The table below lists the density, volume per atom and maximum zone-centre phonon frequency without LO shift of 6 crystals of space group R-3m that contain arsenic, calculated with LDA in CP2K. The mean atomic mass follows from the chemical formula, so it does not depend on the calculations.

\begin{tabular}{lrrrr}
\hline
crystal & density (g/cm³) & mean atomic mass (u) & volume per atom (Å³) & max. phonon at Γ, no LO shift (cm⁻¹) \\
\hline
GaAs & 5.3 & 72 & 22.5 & 281.19 \\
Ca6As3P & 2.7 & 50 & 30.2 & 274.28 \\
GaInAs2 & 6.9 & 84 & 20.2 & 151.03 \\
As & 6.1 & 75 & 20.5 & 236.37 \\
As2Te2S & 5.9 & 87 & 24.5 & 235.72 \\
Pb6As3P & 8.1 & 150 & 30.7 & 166.77 \\
\hline
\end{tabular}

A crystal with a higher density usually has a lower maximum zone-centre phonon frequency without LO shift, with some exceptions. The trend does not hold for GaAs and Ca6As3P. Although the density of GaAs is higher, at 5.3 g/cm³ compared with 2.7 g/cm³, its maximum zone-centre phonon frequency without LO shift is higher: 281.19 cm⁻¹ against 274.28 cm⁻¹. Of all entries, GaAs shows the highest maximum zone-centre phonon frequency without LO shift and GaInAs2 the lowest, with values of 281.19 cm⁻¹ and 151.03 cm⁻¹. LDA tends to give slightly smaller volumes than measured, so the resulting densities are slightly too high.